For 13 crystals of space group I-4m2, the Debye temperature, elastic constant C12 and minimum optical phonon frequency were calculated with PET-MAD-S 1.6 using UPET, and the results are collected in the table below.

| crystal | elastic Debye temperature (K) | C12 (GPa) | min. optical phonon at Γ (cm⁻¹) |
|---|---|---|---|
| NbWO4 | 473.64 | 102.1 | 118 |
| Be5TeS4 | 552.60 | 34.7 | 95 |
| V3W2C5 | 389.27 | 178.8 | 74 |
| TiSi4C5 | 897.58 | 26.2 | 170 |
| ZrBN2Cl | 412.31 | 142.0 | 161 |
| VInSi2O8 | 651.55 | 94.1 | 126 |
| TiMoN | 571.38 | 138.5 | 197 |
| B3PN2 | 1324.98 | 72.8 | 374 |
| AlGa4As5 | 332.02 | 21.4 | 61 |
| MgZn2SeS2 | 323.69 | 29.7 | 77 |
| Ga2InSb3 | 225.94 | 17.7 | 48 |
| Al2GaSbAs2 | 319.59 | 24.2 | 71 |
| ZrTi2WC4 | 680.72 | 98.0 | 143 |

B3PN2 has the highest Debye temperature in the table, at 1324.98 K, whereas the lowest Debye temperature belongs to Ga2InSb3, at 225.94 K. If the crystals are compared in pairs, the one with the higher minimum optical phonon frequency usually also has the higher Debye temperature. ZrBN2Cl and Be5TeS4 go against this tendency. The minimum optical phonon frequency is higher for ZrBN2Cl (161 cm⁻¹) than for Be5TeS4 (95 cm⁻¹), whereas the Debye temperature of ZrBN2Cl, 412.31 K, is lower than that of Be5TeS4, 552.60 K. The 3 crystals that contain gallium have a mean Debye temperature of 292.52 K, compared with 627.77 K for the others.